### Elastic constant C12, elastic constant C11 and volume per atom across a set of crystals of three elements

The table lists the elastic constant C12, elastic constant C11 and volume per atom of 6 crystals of three elements, all calculated with PBEsol in VASP 6.6.1.

| crystal | structure | C12 (GPa) | C11 (GPa) | volume per atom (Å³) |
|---|---|---|---|---|
| ScInN2 | P4/nmm | 81 | 373.7 | 11.904 |
| H4BrN | P-43m | 14 | 42.1 | 10.344 |
| GaAlN2 | R3m | 120 | 383.0 | 10.921 |
| Li2TlCd | F-43m | 34 | 46.2 | 19.144 |
| Li2PtSb | F-43m | 82 | 106.2 | 15.455 |
| MoSeO | P4/nmm | 142 | 180.4 | 14.894 |

There is no clear pattern between elastic constant C12 and volume per atom across these crystals. Looking at volume per atom, the range runs from 10.344 Å³ for H4BrN up to 19.144 Å³ for Li2TlCd.